### Summary of band gaps for crystals that contain hafnium

Using VASP with PBE0, we calculated the band gaps of 12 crystals that contain hafnium. The table summarizes the values. The crystal structures had been relaxed with PBEsol before these calculations were run. The mean atomic mass is taken from the formula of each crystal and was not calculated.

| crystal | structure | mean atomic mass (u) | band gap (eV) |
|---|---|---|---|
| BaMgZrHfO6 | Pmmm | 52.73 | 4.08 |
| Hf3SiO8 | Cmmm | 57.63 | 5.20 |
| HfO2 | Pbcn | 70.16 | 7.20 |
| SrCa3Hf2Sn2O12 | P-4 | 49.71 | 6.65 |
| HfSnO4 | Pmma | 60.20 | 5.34 |
| HfSi2SnO8 | I-4m2 | 40.11 | 5.41 |
| KHf2BiO6 | P4/mmm | 70.11 | 4.14 |
| CsRbHfF6 | P3m1 | 56.76 | 10.31 |
| Hf2TiSiO8 | Cmm2 | 46.74 | 4.50 |
| SrHf2CdO6 | Fm-3m | 65.30 | 1.94 |
| KYHf2O6 | P4/mmm | 58.10 | 5.41 |
| ZrHfO4 | I-4m2 | 55.62 | 6.50 |

The band gap ranges from 1.94 eV for SrHf2CdO6 to 10.31 eV for CsRbHfF6. The band gap does not follow the mean atomic mass in any clear way across this set.